## Density, elastic constant C12, elastic constant C33 and Debye temperature of crystals of space group P-3m1

The table lists the density, elastic constant C12, elastic constant C33 and Debye temperature of 15 crystals of space group P-3m1, calculated with MACE-MPA-0 in MACE. Whether all of these crystals can be made is not shown by the calculations. Some exist only on paper.

```json
[
  {"crystal": "PdPtTe2", "density (g/cm³)": 10.26, "C12 (GPa)": 99.6, "C33 (GPa)": 147.54, "elastic Debye temperature (K)": 159},
  {"crystal": "CrPtSb2", "density (g/cm³)": 9.79, "C12 (GPa)": 74.2, "C33 (GPa)": 163.01, "elastic Debye temperature (K)": 226},
  {"crystal": "In3Rh2", "density (g/cm³)": 9.17, "C12 (GPa)": 68.4, "C33 (GPa)": 187.03, "elastic Debye temperature (K)": 270},
  {"crystal": "CoNiSn2", "density (g/cm³)": 8.48, "C12 (GPa)": 105.0, "C33 (GPa)": 138.01, "elastic Debye temperature (K)": 282},
  {"crystal": "Ba3Zr2HfO9", "density (g/cm³)": 6.66, "C12 (GPa)": 91.2, "C33 (GPa)": 259.68, "elastic Debye temperature (K)": 488},
  {"crystal": "ScIn2BiO6", "density (g/cm³)": 6.65, "C12 (GPa)": 131.6, "C33 (GPa)": 183.80, "elastic Debye temperature (K)": 364},
  {"crystal": "LiNiSn2", "density (g/cm³)": 6.15, "C12 (GPa)": 33.6, "C33 (GPa)": 45.57, "elastic Debye temperature (K)": 223},
  {"crystal": "GaIn2Cu3O6", "density (g/cm³)": 6.05, "C12 (GPa)": 80.6, "C33 (GPa)": 315.80, "elastic Debye temperature (K)": 361},
  {"crystal": "Ti2CrN3", "density (g/cm³)": 5.77, "C12 (GPa)": 163.8, "C33 (GPa)": 372.80, "elastic Debye temperature (K)": 759},
  {"crystal": "Y2O3", "density (g/cm³)": 5.41, "C12 (GPa)": 138.4, "C33 (GPa)": 159.69, "elastic Debye temperature (K)": 410},
  {"crystal": "Co2RuSi6", "density (g/cm³)": 5.22, "C12 (GPa)": 141.2, "C33 (GPa)": 246.85, "elastic Debye temperature (K)": 363},
  {"crystal": "LaYAl2O6", "density (g/cm³)": 4.87, "C12 (GPa)": 137.7, "C33 (GPa)": 268.85, "elastic Debye temperature (K)": 388},
  {"crystal": "NaLiFe4O6", "density (g/cm³)": 4.53, "C12 (GPa)": 117.1, "C33 (GPa)": 188.42, "elastic Debye temperature (K)": 481},
  {"crystal": "Sc5AlN6", "density (g/cm³)": 4.22, "C12 (GPa)": 112.5, "C33 (GPa)": 452.32, "elastic Debye temperature (K)": 889},
  {"crystal": "MgBe2As2", "density (g/cm³)": 3.92, "C12 (GPa)": 54.7, "C33 (GPa)": 151.48, "elastic Debye temperature (K)": 410}
]
```

The density tends to fall as the Debye temperature rises across the table. Ba3Zr2HfO9 and Co2RuSi6 are one exception to this tendency: Ba3Zr2HfO9 has the higher Debye temperature (488 K against 363 K), yet its density is higher (6.66 g/cm³ against 5.22 g/cm³). The tendency likewise fails for Ti2CrN3 and MgBe2As2. With 759 K, Ti2CrN3 exceeds MgBe2As2 (410 K) in Debye temperature, yet the density of Ti2CrN3 (5.77 g/cm³) is higher than that of MgBe2As2 (3.92 g/cm³).